The table lists the work function, density of states near the Fermi level and mean nearest-neighbour distance of 8 films with (001) faces that contain tungsten, as calculated with PBEsol in GPAW.

```
crystal        crystal structure                    film  work function (eV)  DOS within 0.2 eV of the Fermi level (states/eV per atom)  mean nearest-neighbour distance (Å)
W2Mo(001)                 I4/mmm                  18.9 Å                4.21                                                       0.79                                 2.68
Nb2WMo2(001)                C2/m                   8.2 Å                3.95                                                       1.04                                 2.61
VW2(001)                       –  13 Å, W at the surface                4.90                                                       0.69                                 2.59
WMoC(001)                 P2_1/c                   9.1 Å                4.35                                                       0.61                                 2.07
IrW(001)                    Pmma                  14.4 Å                5.23                                                       0.79                                 2.70
Ti2WGe6(001)                C222                  13.4 Å                4.01                                                       0.63                                 2.60
CoWB(001)                   Pnma                  13.1 Å                4.29                                                       0.58                                 2.15
W3Si4Ge2(001)               C2/m                  13.5 Å                4.17                                                       0.48                                 2.56
```

Crystals with a larger mean nearest-neighbour distance tend to have a higher density of states near the Fermi level as well. Against this trend, the density of states near the Fermi level of W3Si4Ge2(001) (0.48 states/eV per atom) is lower than that of WMoC(001) (0.61 states/eV per atom), even though the mean nearest-neighbour distance of W3Si4Ge2(001) (2.56 Å) is larger than that of WMoC(001) (2.07 Å).